For 11 crystals of space group P2, we report the density of states near the Fermi level and lattice parameter b as obtained from calculations with PBEsol, run in the unnamed code.

```
crystal    DOS within 0.2 eV of the Fermi level (states/eV per atom)   b (Å)
TiNbWSi6                                                       0.353  6.4926
TiVWSi6                                                        0.414  6.4046
Cu2AgPt                                                        0.380  5.3857
ZrTaMoSi6                                                      0.288  6.5811
NiCu2Ag                                                        0.521  5.2807
HfTiWSi6                                                       0.253  6.5539
ZrTiWSi6                                                       0.258  6.5737
CoCu2Ag                                                        0.835  5.3066
ZrTaVSi6                                                       0.269  6.5687
ZrTiTaSi6                                                      0.297  6.6567
ZrTaNbSi6                                                      0.221  6.6583
```

A higher density of states near the Fermi level mostly goes together with a smaller lattice parameter b in this set, with some exceptions. An example that runs the other way is ZrTiTaSi6, whose density of states near the Fermi level of 0.297 states/eV per atom is higher than the 0.253 states/eV per atom of HfTiWSi6, while its lattice parameter b, 6.6567 Å, is larger than the 6.5539 Å found for HfTiWSi6. Taken together, the 8 crystals in the table that contain silicon reach a mean density of states near the Fermi level of 0.294 states/eV per atom, while the others average 0.579 states/eV per atom.